### Table of distance to the site's neighbours and density of states near the Fermi level for scandium-doped crystals

The table holds the distance to the site's neighbours and density of states near the Fermi level of 7 scandium-doped crystals. All values are my own calculations with PBEsol, run in VASP.

| crystal | crystal structure | defect | mean distance to neighbours (Å) | DOS within 0.4 eV of the Fermi level (states/eV per atom) |
|---|---|---|---|---|
| TiAl3 | C2/m | Sc-doped, cell of 24 atoms | 2.887 | 0.6 |
| NbCu | NiAs type | Sc-doped, cell of 32 atoms | 2.621 | 0.9 |
| Ta5Si3 | P6_3/mcm | Sc-doped, cell of 32 atoms | 2.646 | 0.7 |
| La3Al11 | Immm | Sc-doped, cell of 28 atoms | 3.280 | 0.4 |
| ZrTa2C3 | P-3m1 | Sc-doped, cell of 24 atoms | 2.272 | 0.3 |
| TiTaW2 | Pmmm | Sc-doped, cell of 32 atoms | 2.786 | 1.1 |
| LiTiFePt | F-43m | Sc-doped, cell of 32 atoms | 2.631 | 1.0 |

In this set the distance to the site's neighbours is smallest for Sc-doped ZrTa2C3 (2.272 Å) and largest for Sc-doped La3Al11 (3.280 Å). In this set the density of states near the Fermi level does not follow the distance to the site's neighbours in any clear way. Mean distance to the site's neighbours: 2.568 Å over the 3 crystals that contain tantalum, 2.855 Å over the rest.